### Table of minimum direct gaps for crystals that contain nitrogen

Here are calculated minimum direct gaps for 12 crystals that contain nitrogen. The calculations were done with LDA in VASP 6.6.1. Before these calculations, the structures had been relaxed with PBE. I took the mean atomic mass straight from the formula, not from the calculations.

```
crystal	structure	minimum direct gap (eV)	mean atomic mass (u)
AlN	P6_3/mmc	3.25	20.5
ZrSiN2O	Cm	2.62	32.7
ScAlInN3	P3m1	2.11	38.1
YScAlInN4	Cm	1.91	41.5
Ge3N4	Fd-3m	1.91	39.1
GaN	wurtzite	1.71	41.9
SrMg2N2	P-3m1	1.69	32.8
Sc2AlN3	Immm	1.50	26.5
Sc2InN3	C2/m	1.47	41.1
Zr3Hf3N8	Imm2	0.78	65.8
GaInN2	Pmc2_1	0.40	53.1
AlIn5N6	P31m	0.20	57.1
```

The largest minimum direct gap in the table belongs to AlN (3.25 eV), the smallest to AlIn5N6 (0.20 eV). Crystals with a larger minimum direct gap mostly have a lower mean atomic mass, though not in every case. One exception is YScAlInN4: its minimum direct gap is larger than that of Sc2AlN3 (1.91 eV against 1.50 eV), yet its mean atomic mass is higher (41.5 u against 26.5 u).